Density and volume per atom computed for crystals that contain phosphorus

Here are 8 crystals that contain phosphorus with their density and volume per atom. The values were calculated with SevenNet-0, using SevenNet 0.13.0. The mean atomic mass column did not need any calculation, since it comes straight from the chemical formula.

```
crystal,density (g/cm³),mean atomic mass (u),volume per atom (Å³)
Na2PClO8 (P3),1.360,20,24.463
Al4GaP5 (I-4),2.646,33,20.869
AlGaPN (Pmm2),3.741,35,15.724
Ni2P (P-62m),7.395,49,11.105
MgGeAsP (I2_12_12_1),3.512,51,23.973
Y4P3S (Pm-3m),4.440,60,22.470
BaRh2P2 (I4/mmm),6.527,81,20.613
TaNbP2 (Pc),8.686,84,16.049
```

On the whole, the density goes down as the volume per atom goes up: where the volume per atom is larger, the density is mostly lower. The tendency does not hold for BaRh2P2 and AlGaPN. Although BaRh2P2 has a larger volume per atom (20.613 Å³ against 15.724 Å³), its density (6.527 g/cm³) is higher than that of AlGaPN (3.741 g/cm³). Although each atom in BaRh2P2 takes up more room than in AlGaPN, BaRh2P2 is denser. Its atoms are heavier on average, 81 u against 35 u, and because density is mean atomic mass divided by volume per atom, that difference outweighs the larger volume. The volume per atom is largest for Na2PClO8 (24.463 Å³) and smallest for Ni2P (11.105 Å³).